We calculated the formation energy, density and mean nearest-neighbour distance of 11 crystals that contain aluminium with mBEEF in VASP. The results are collected in the table below. The column with the mean atomic mass was not calculated. It is obtained from the formula of each crystal.

```
crystal    structure  formation energy (eV/atom)  density (g/cm³)  mean atomic mass (u)  mean nearest-neighbour distance (Å)
Al2W3Mo3         R32                       -0.18            12.45                   112                                2.532
Ta2Al3Pt    P6_3/mmc                       -0.71            11.72                   106                                2.594
Ta2Al3Ni    P6_3/mmc                       -0.50             9.70                    84                                2.539
AlAuS2      P6_3/mmc                       -0.84             6.17                    72                                2.313
AlIn3N4        P-43m                       -0.36             6.27                    53                                2.008
AlCd2AgO4      I-42m                       -1.65             5.98                    53                                1.959
AlAgS2      P6_3/mmc                       -0.85             4.18                    50                                2.371
Al10WMo         P321                       -0.23             5.08                    46                                2.726
ScAlIn2N4        R3m                       -0.67             6.61                    45                                2.214
Mn2AlAgO4      I-42m                       -2.01             4.89                    39                                1.919
Al4CN2O        I-42m                       -1.54             3.18                    20                                1.901
```

Al2W3Mo3 has the highest density, 12.45 g/cm³. Al4CN2O has the lowest, 3.18 g/cm³. Crystals with a higher mean atomic mass mostly have a higher density as well. This is a tendency, not a strict rule. AlCd2AgO4 and ScAlIn2N4 do not follow this tendency. AlCd2AgO4 has the higher mean atomic mass (53 u against 45 u), but its density is lower (5.98 g/cm³ against 6.61 g/cm³). Compare the two quantities that make up density. The mean atomic mass is larger for AlCd2AgO4, which on its own would raise its density. The volume per atom, 14.70 Å³ for AlCd2AgO4 against 11.22 Å³ for ScAlIn2N4, is also larger, and this effect is stronger. That is why AlCd2AgO4 is the less dense of the two. If we take the 3 crystals that contain oxygen, their average density is 4.68 g/cm³. The remaining crystals average 7.77 g/cm³.